The following table gives the reflectance at 589 nm and refractive index at 193 nm of 10 crystals of three elements. The values are results of SCAN calculations carried out in VASP 6.6.1. Geometries were taken from a prior relaxation with r2SCAN. The mean atomic mass is fixed by the composition and is not an outcome of the calculations.

| crystal | reflectance at 589 nm (%) | mean atomic mass (u) | refractive index at 193 nm |
|---|---|---|---|
| HgSnSe (Cmme) | 55 | 133 | 0.9 |
| CdSnSe (Cmme) | 60 | 103 | 0.6 |
| GaInS2 (I4/mcm) | 20 | 62 | 1.9 |
| AgGaS2 (I4/mcm) | 24 | 60 | 2.2 |
| ReW3O12 (I4mm) | 16 | 58 | 1.2 |
| W3MoO12 (I4mm) | 25 | 52 | 1.4 |
| CrW3O12 (I4mm) | 27 | 50 | 1.1 |
| SrGeO3 (cubic perovskite) | 13 | 42 | 2.3 |
| Mn4Al5Co (P4/mmm) | 49 | 41 | 2.1 |
| SrSiO3 (cubic perovskite) | 10 | 33 | 2.2 |

The refractive index at 193 nm ranges from 0.6 for CdSnSe to 2.3 for SrGeO3. Sorting the table by reflectance at 589 nm shows the refractive index at 193 nm decreasing for the most part. A departure from this is found for Mn4Al5Co and ReW3O12. Although the reflectance at 589 nm of Mn4Al5Co is higher (49 % versus 16 %), its refractive index at 193 nm is higher (2.1 versus 1.2).